**Sheets that contain tellurium: work function, density of states near the Fermi level, band gap and energy above the bulk**

The table lists the work function, density of states near the Fermi level, band gap and energy above the bulk of 11 sheets that contain tellurium. We calculate all values with r2SCAN+D3(BJ) in VASP.

| crystal | form | work function (eV) | DOS within 0.2 eV of the Fermi level (states/eV per atom) | band gap (eV) | energy above the bulk (J/m²) |
|---|---|---|---|---|---|
| Zr2Te3Se | 2 layers | 5.06 | 0.1 | 0.00 | 0.364 |
| VTe2 | single layer | 4.96 | 0.6 | 0.00 | 0.425 |
| HfTaTe4 | 2 layers | 4.56 | 0.5 | 0.00 | 0.418 |
| ZrHfTe2Se2 | single layer | 4.99 | 0.1 | 0.00 | 0.337 |
| Hf2Te3S | 2 layers | 4.83 | 0.1 | 0.00 | 0.279 |
| SnTeS | 4 layers | 5.03 | 0.2 | 0.00 | 0.345 |
| Ta5Te2 | single layer | 3.82 | 0.6 | 0.00 | 0.663 |
| MoTe2 | 2 layers | 4.68 | 0.2 | 0.00 | 0.432 |
| TiTe2 | 2 layers | 4.96 | 0.4 | 0.00 | 0.442 |
| In2Te3 | 2 layers | 5.50 | 0.3 | 0.00 | 0.359 |
| CuTe | 2 layers | 4.68 | 0.4 | 0.00 | 0.435 |

Crystals with a higher density of states near the Fermi level tend to have a higher energy above the bulk as well. Compared with TiTe2, VTe2 goes against the trend. It has a higher density of states near the Fermi level, 0.6 states/eV per atom instead of 0.4 states/eV per atom, and still its energy above the bulk of 0.425 J/m² is lower than the 0.442 J/m² of TiTe2. Taking the 3 crystals that contain hafnium as one group, we obtain a mean energy above the bulk of 0.345 J/m². The other crystals give 0.433 J/m². The highest energy above the bulk we find is that of Ta5Te2, 0.663 J/m², and the lowest energy above the bulk is that of Hf2Te3S, 0.279 J/m².